The table lists density, lattice parameter a and lattice parameter b for 6 crystals of space group Pmmn that contain nitrogen, all calculated with r2SCAN in VASP 6.6.1.

```
crystal  density (g/cm³)  a (Å)  b (Å)
Ti2NbN3            6.421   3.03   4.30
Ti2CN              5.139   3.03   4.28
TaNbN2            11.689   3.08   4.34
HfTiN2             9.941   3.12   4.40
ScInN2             6.454   3.26   4.60
YScN2              5.136   3.32   4.74
```

The 3 crystals that contain titanium have a mean lattice parameter a of 3.06 Å, against 3.22 Å for the rest. On the whole, lattice parameter a and lattice parameter b rise together. Where the lattice parameter a is larger, the lattice parameter b is mostly larger too.